### Properties of point defects in crystals that contain selenium: substitution energy and distance to the site's neighbours

Listed here are 12 point defects in crystals that contain selenium with their substitution energy and distance to the site's neighbours. The values were calculated with MACE-MPA-0, using MACE.

| crystal | crystal structure | defect | substitution energy (eV) | mean distance to neighbours (Å) |
|---|---|---|---|---|
| VTl3Se4 | I-43m | P-doped, cell of 32 atoms | 1.8 | 2.196 |
| InCuSe2 | I-42d | Be-doped, cell of 32 atoms | -0.3 | 2.297 |
| GaSe | – | Si-doped, sheet, cell of 36 atoms | 0.8 | 2.400 |
| SrLi4Se2Br2 | P4/mmm | Cl-doped, cell of 36 atoms | -0.4 | 2.530 |
| MgZn5Se3S3 | P3m1 | In-doped, cell of 36 atoms | 0.8 | 2.585 |
| ZnCuSe2 | R3m | In-doped, cell of 28 atoms | -1.5 | 2.647 |
| Mg3CdTe3Se | Pmm2 | Ga-doped, cell of 32 atoms | 1.8 | 2.735 |
| ZrSe2 | – | Sc-doped, sheet, cell of 36 atoms | 0.1 | 2.750 |
| PdSe2 | Pa-3 | Ag-doped, cell of 24 atoms | 0.6 | 2.756 |
| ZnCd4Te4Se | I-4m2 | In-doped, cell of 50 atoms | 0.6 | 2.861 |
| ZrHfTaSe6 | – | I-doped, sheet, cell of 27 atoms | 0.2 | 3.033 |
| Sn3Te2Se | P-3m1 | Br-doped, cell of 24 atoms | -0.2 | 3.195 |

Ga-doped Mg3CdTe3Se and Sc-doped ZrSe2 have almost the same distance to the site's neighbours (2.735 Å and 2.750 Å), but their substitution energies differ clearly: 1.8 eV against 0.1 eV. No consistent connection between the distance to the site's neighbours and the substitution energy can be seen among these crystals.

The defects are neutral, and their energies are for atoms exchanged with the pure elements.